# Computed change in volume per atom, distance to the site's neighbours and substitution energy of point defects in crystals that contain bismuth

The values in the table were obtained from r2SCAN+D3(BJ) calculations in VASP and cover the change in volume per atom, distance to the site's neighbours and substitution energy of 14 point defects in crystals that contain bismuth.

<table>
<tr><th>crystal</th><th>crystal structure</th><th>defect</th><th>change in volume (%)</th><th>mean distance to neighbours (Å)</th><th>substitution energy (eV)</th></tr>
<tr><td>BiS2</td><td>C2/m</td><td>Te-doped, cell of 36 atoms</td><td>-0.39</td><td>2.711</td><td>2.008</td></tr>
<tr><td>BiSeI</td><td>Pnma</td><td>Te-doped, cell of 24 atoms</td><td>-0.59</td><td>3.124</td><td>1.796</td></tr>
<tr><td>Bi4As2Se3</td><td>P-3m1</td><td>Sn-doped, cell of 36 atoms</td><td>-0.05</td><td>3.035</td><td>1.257</td></tr>
<tr><td>Bi2Te3</td><td>R-3m</td><td>As-doped, cell of 35 atoms</td><td>-2.07</td><td>2.819</td><td>1.170</td></tr>
<tr><td>BiSb3Te3Se3</td><td>R3m</td><td>P-doped, cell of 30 atoms</td><td>-2.03</td><td>2.617</td><td>1.136</td></tr>
<tr><td>Bi3Se4</td><td>R-3m</td><td>I-doped, cell of 28 atoms</td><td>2.07</td><td>3.272</td><td>0.948</td></tr>
<tr><td>BiI</td><td>C2/m</td><td>As-doped, cell of 24 atoms</td><td>-1.34</td><td>2.781</td><td>0.117</td></tr>
<tr><td>BiSe</td><td>P-3m1</td><td>S-doped, cell of 36 atoms</td><td>-0.45</td><td>2.764</td><td>0.005</td></tr>
<tr><td>BiSbTeSe2</td><td>Cm</td><td>Cl-doped, cell of 30 atoms</td><td>0.78</td><td>2.969</td><td>-0.123</td></tr>
<tr><td>BiSbTe2S</td><td>R3m</td><td>Pb-doped, cell of 35 atoms</td><td>0.12</td><td>3.067</td><td>-0.170</td></tr>
<tr><td>Bi2Sb4Te9</td><td>Cm</td><td>Br-doped, cell of 30 atoms</td><td>0.47</td><td>3.260</td><td>-0.332</td></tr>
<tr><td>Bi4Se3</td><td>R-3m</td><td>In-doped, cell of 28 atoms</td><td>-0.92</td><td>2.855</td><td>-0.367</td></tr>
<tr><td>BiSI</td><td>Pnma</td><td>Hf-doped, cell of 24 atoms</td><td>1.48</td><td>2.428</td><td>-1.528</td></tr>
<tr><td>BiSBr</td><td>Pnma</td><td>Hf-doped, cell of 24 atoms</td><td>-1.40</td><td>2.652</td><td>-1.843</td></tr>
</table>

The values did not reveal any clear link between the substitution energy and the change in volume per atom. Te-doped BiS2 gave the highest substitution energy of all the crystals listed (2.008 eV), and Hf-doped BiSBr gave the lowest substitution energy (-1.843 eV). Defects carried no charge in these calculations. Their energies were referenced to the pure elements, which served as the source and sink of the exchanged atoms.